This table lists the densities of states near the Fermi level of 6 crystals that contain nickel, calculated with vdW-DF2 in SIESTA. Before these calculations, all structures had been relaxed with LDA. The mean atomic mass column comes straight from the chemical formula, not from the calculations.

```
crystal            DOS within 0.2 eV of the Fermi level (states/eV per atom)  mean atomic mass (u)
CoNiSiGe (Pmn2_1)                                                      0.326                 54.59
NiPdSiGe (Pmn2_1)                                                      0.263                 66.46
SrNiSnH (P4/nmm)                                                       0.343                 66.51
NiIrSiGe (Pmn2_1)                                                      0.181                 87.91
NiPtSiGe (Pmn2_1)                                                      0.259                 88.62
Ni4AgAuSn4 (Pm)                                                        0.350                101.45
```

At 0.350 states/eV per atom, the density of states near the Fermi level of Ni4AgAuSn4 is the highest density of states near the Fermi level here. The lowest density of states near the Fermi level is that of NiIrSiGe, at 0.181 states/eV per atom. Sorting by density of states near the Fermi level doesn't bring the mean atomic mass into any clear order here. NiPdSiGe and NiPtSiGe have nearly the same density of states near the Fermi level (0.263 states/eV per atom and 0.259 states/eV per atom), but clearly different values of mean atomic mass: 66.46 u and 88.62 u.